Calculated mean nearest-neighbour distance and density of states near the Fermi level for crystals that contain zirconium

This table lists mean nearest-neighbour distance and density of states near the Fermi level for 8 crystals that contain zirconium, all calculated with r2SCAN in VASP 6.6.1.

```json
[
  {"crystal": "Zr3Bi", "structure": "P6_3/mmc", "mean nearest-neighbour distance (Å)": 3.13, "DOS within 0.2 eV of the Fermi level (states/eV per atom)": 1.177},
  {"crystal": "ZrTi2", "structure": "P-6m2", "mean nearest-neighbour distance (Å)": 2.80, "DOS within 0.2 eV of the Fermi level (states/eV per atom)": 1.036},
  {"crystal": "ZrIr2", "structure": "cubic Laves", "mean nearest-neighbour distance (Å)": 2.76, "DOS within 0.2 eV of the Fermi level (states/eV per atom)": 0.918},
  {"crystal": "ZrMoSiGe", "structure": "Pmmm", "mean nearest-neighbour distance (Å)": 2.67, "DOS within 0.2 eV of the Fermi level (states/eV per atom)": 0.516},
  {"crystal": "BaZrNi2Sb2", "structure": "R3m", "mean nearest-neighbour distance (Å)": 2.64, "DOS within 0.2 eV of the Fermi level (states/eV per atom)": 0.297},
  {"crystal": "Zr2HfN3", "structure": "P-3m1", "mean nearest-neighbour distance (Å)": 2.26, "DOS within 0.2 eV of the Fermi level (states/eV per atom)": 0.300},
  {"crystal": "ZrNbGe2O6", "structure": "P4/mmm", "mean nearest-neighbour distance (Å)": 2.16, "DOS within 0.2 eV of the Fermi level (states/eV per atom)": 0.358},
  {"crystal": "ZrTiN2", "structure": "C2/m", "mean nearest-neighbour distance (Å)": 2.16, "DOS within 0.2 eV of the Fermi level (states/eV per atom)": 0.399}
]
```

There's a general trend here: the higher the density of states near the Fermi level, the larger the mean nearest-neighbour distance, more or less. It doesn't hold for ZrTiN2 compared with BaZrNi2Sb2. Its density of states near the Fermi level is higher (0.399 states/eV per atom against 0.297 states/eV per atom), yet its mean nearest-neighbour distance, at 2.16 Å, is smaller than that of BaZrNi2Sb2, at 2.64 Å.

These calculations don't show which of the crystals can be made. A few of them are known only on paper.